**Calculated Fermi velocity and degree of spin polarisation near the Fermi level of crystals of space group P4mm**

For 15 crystals of space group P4mm we have calculated the Fermi velocity and degree of spin polarisation near the Fermi level with WC, using FLEUR MaX-R8.1, and the results are collected in the following table. All crystal structures were first relaxed with a different method, namely PBEsol, and then used in these calculations. One column stands apart: the mean atomic mass is fixed by the formula and is not a result of the calculations.

```
crystal,mean Fermi velocity (×10⁵ m/s),degree of spin polarisation (%),mean atomic mass (u)
MnCdCoSi,4.2,1,63.6
TiAlNiAg,3.7,6,60.4
MnAlCdCu,4.7,8,64.5
InFeCuMo,2.9,11,82.5
GaCoCu2,3.8,12,63.9
AlCoCu2,3.7,12,53.3
CoCu2Sn,4.0,13,76.2
InCoCu2,3.4,22,75.2
ZnFeCuMo,3.5,35,70.2
MnFeCoPd,2.9,52,69.0
CdFeNiPb,2.8,58,108.5
MnCdFePb,2.7,62,107.6
MnFeNiPt,2.2,68,91.1
Co2NiPt,2.3,73,92.9
PrScZnAg,0.8,75,89.8
```

A higher Fermi velocity mostly goes together with a lower degree of spin polarisation near the Fermi level in this table, although some crystals depart from this. One departure from the rule is found in CoCu2Sn, whose Fermi velocity of 4.0 ×10⁵ m/s is higher than the 2.9 ×10⁵ m/s of InFeCuMo, while its degree of spin polarisation near the Fermi level of 13 % is higher than the 11 % of InFeCuMo. Among the 7 crystals that contain copper, the mean degree of spin polarisation near the Fermi level is 16 %. The remaining crystals have a mean of 49 %.